## Calculated Poisson's ratio, shear modulus and mean nearest-neighbour distance of crystals that contain vanadium

This table gives calculated Poisson's ratio, shear modulus and mean nearest-neighbour distance for 6 crystals that contain vanadium. The calculations used LDA and were run in VASP.

| crystal | structure | Poisson's ratio | shear modulus (GPa) | mean nearest-neighbour distance (Å) |
|---|---|---|---|---|
| VCr | CsCl type | 0.383 | 65.4 | 2.4689 |
| Ti2VB6 | R-3m | 0.144 | 269.1 | 1.9166 |
| TiV2B6 | R-3m | 0.153 | 271.8 | 1.9051 |
| VRu | CsCl type | 0.361 | 89.9 | 2.5557 |
| V3Al3N8 | P-6 | 0.385 | 43.5 | 1.7670 |
| Sc2VN3 | P-3m1 | 0.212 | 196.6 | 2.1255 |

Of the crystals listed, VRu has the largest mean nearest-neighbour distance, at 2.5557 Å, and V3Al3N8 has the smallest, at 1.7670 Å. For the crystals listed, the mean nearest-neighbour distance varies without any clear dependence on the shear modulus.